### Fermi velocity, volume per atom and density of states near the Fermi level for crystals with the rock-salt structure

This table collects calculated Fermi velocity, volume per atom and density of states near the Fermi level for 16 crystals with the rock-salt structure, obtained with rSCAN as implemented in VASP 6.6.1. Unlike the other columns, the mean atomic mass follows from the formula alone and was not calculated.

```
crystal  mean Fermi velocity (×10⁵ m/s)  mean atomic mass (u)  volume per atom (Å³)  DOS within 0.2 eV of the Fermi level (states/eV per atom)
ZnSe                              4.201                  72.2                 18.77                                                        0.3
ZrN                              10.488                  52.6                 12.02                                                        0.3
CdTe                              5.120                 120.0                 28.27                                                        0.3
NbC                               8.279                  52.5                 11.39                                                        0.4
GeC                               7.071                  42.3                 10.16                                                        0.4
YSe                               8.557                  83.9                 23.81                                                        0.5
LaO                               7.122                  77.5                 16.96                                                        0.5
GeSn                             13.376                  95.7                 23.68                                                        0.5
VC                                4.845                  31.5                  8.89                                                        0.5
GaBi                             12.808                 139.4                 26.35                                                        0.6
ScSe                              6.602                  62.0                 20.36                                                        0.6
NiSb                              9.214                  90.2                 17.73                                                        0.6
TiO                               5.540                  31.9                  9.66                                                        0.6
CuO                               4.702                  39.8                  9.17                                                        0.7
BiSe                              9.938                 144.0                 28.71                                                        0.7
CoO                               0.842                  37.5                  9.27                                                        1.8
```

On the whole, the volume per atom follows the mean atomic mass, with a higher mean atomic mass usually accompanied by a larger volume per atom. For LaO and ScSe, the tendency is reversed. Although LaO has the higher mean atomic mass (77.5 u against 62.0 u), its volume per atom of 16.96 Å³ is smaller than that of ScSe, 20.36 Å³. Taking only the 3 crystals that contain carbon, the mean volume per atom comes to 10.15 Å³. The remaining crystals give 18.83 Å³. Among these crystals, the largest volume per atom belongs to BiSe, at 28.71 Å³, and the smallest to VC, at 8.89 Å³.